# How crystals that contain aluminium differ in band gaps

For 11 crystals that contain aluminium, the band gaps shown below come from calculations with DD-r2SCANH, run in VASP 6.6.1. Structural relaxation was done beforehand, with PBEsol. Of all the numbers in the table, only the mean atomic mass is fixed by the formula instead of calculated.

\begin{tabular}{lrr}
\hline
crystal & band gap (eV) & mean atomic mass (u) \\
\hline
NaAl2AgTe4 (I-4) & 2.701 & 86.9 \\
LaAl2BiO6 (P-3m1) & 3.981 & 49.8 \\
Al2BAs3 (Imm2) & 1.474 & 48.3 \\
LaLuAl2O6 (P-3m1) & 6.134 & 46.4 \\
Al3SbP2 (Imm2) & 1.442 & 44.1 \\
Al2AsP (Pmn2\_1) & 2.536 & 40.0 \\
NbAlF8 (Amm2) & 9.934 & 27.2 \\
Al2O3 (Cmcm) & 8.021 & 20.4 \\
Al2O3 (R-3c) & 9.844 & 20.4 \\
Al2O3 (I4/mmm) & 8.317 & 20.4 \\
Na2AlH4ClO4 (P4/nmm) & 9.076 & 14.7 \\
\hline
\end{tabular}

As a rule, the band gap falls as the mean atomic mass rises in this table. NaAl2AgTe4 and Al3SbP2 go against this tendency. NaAl2AgTe4 has the higher mean atomic mass (86.9 u against 44.1 u), yet its band gap is larger than that of Al3SbP2: 2.701 eV compared with 1.442 eV.